# Crystals that contain selenium: band gap on the k-point mesh and volume per atom

Here are band gap on the k-point mesh and volume per atom for 12 crystals that contain selenium. None of these are measured. They were calculated with PBE in VASP. A gap below 0.1 eV counts as zero. Note on the mass column: it is taken from the formula, not from the calculations.

\begin{tabular}{lrrrr}
\hline
crystal & structure & gap on the k-point mesh (eV) & mean atomic mass (u) & volume per atom (Å³) \\
\hline
HoMn3InSe6 & P1 & 1.32 & 83.49 & 27.68 \\
Sm2NiSe4 & spinel & 0.00 & 96.47 & 27.54 \\
Ho2MnSe4 & I-42d & 0.81 & 100.10 & 27.51 \\
Ho3Mn2Te3Se4 & P6\_3 & 0.00 & 108.61 & 26.02 \\
Dy4MnSe7 & Cm & 0.63 & 104.81 & 25.15 \\
Nd3GaCoSe7 & P6\_3 & 0.00 & 92.85 & 24.79 \\
NdLu2CrSe6 & P2\_1/m & 0.60 & 102.00 & 24.25 \\
Dy6NiSi2Se14 & P3 & 0.69 & 95.45 & 23.86 \\
PrFe2Se4 & Cccm & 0.00 & 81.21 & 23.85 \\
Dy3GaNiSe7 & P6\_3 & 0.62 & 97.39 & 23.41 \\
PrCrSe3 & Pnma & 0.15 & 85.96 & 22.27 \\
NdCrSe3 & Pnma & 0.15 & 86.63 & 21.99 \\
\hline
\end{tabular}

4 crystals here contain manganese. Their mean band gap on the k-point mesh is 0.69 eV. For the others, it is 0.28 eV. Knowing the band gap on the k-point mesh of a crystal here does not help to guess its volume per atom.